**Crystals of the NiAs type: lattice parameter a and density**

For 13 crystals of the NiAs type, lattice parameter a and density were calculated with GPAW 26.7.0 at the WC level, and the results are collected below. The column of mean atomic masses follows from each formula and needs no calculation.

<table>
<tr><th>crystal</th><th>a (Å)</th><th>mean atomic mass (u)</th><th>density (g/cm³)</th></tr>
<tr><td>PbTe</td><td>4.46</td><td>167</td><td>8.228</td></tr>
<tr><td>PtBi</td><td>4.36</td><td>202</td><td>14.776</td></tr>
<tr><td>AgSn</td><td>4.34</td><td>113</td><td>8.353</td></tr>
<tr><td>PtSn</td><td>4.13</td><td>157</td><td>12.951</td></tr>
<tr><td>AuSi</td><td>3.88</td><td>113</td><td>10.409</td></tr>
<tr><td>BeTe</td><td>3.81</td><td>68</td><td>6.023</td></tr>
<tr><td>BaO</td><td>3.77</td><td>77</td><td>6.290</td></tr>
<tr><td>AlP</td><td>3.58</td><td>29</td><td>3.011</td></tr>
<tr><td>ZrN</td><td>3.16</td><td>53</td><td>7.431</td></tr>
<tr><td>ScN</td><td>3.12</td><td>29</td><td>4.257</td></tr>
<tr><td>GeC</td><td>3.05</td><td>42</td><td>6.665</td></tr>
<tr><td>BP</td><td>3.04</td><td>21</td><td>3.402</td></tr>
<tr><td>NbN</td><td>2.96</td><td>53</td><td>8.521</td></tr>
</table>

Where the lattice parameter a is larger, the mean atomic mass is usually higher too. Against this trend, AlP has a larger lattice parameter a than NbN (3.58 Å and 2.96 Å), but its mean atomic mass of 29 u is lower than the 53 u of NbN. The largest lattice parameter a in the table belongs to PbTe, at 4.46 Å, and the smallest to NbN, at 2.96 Å.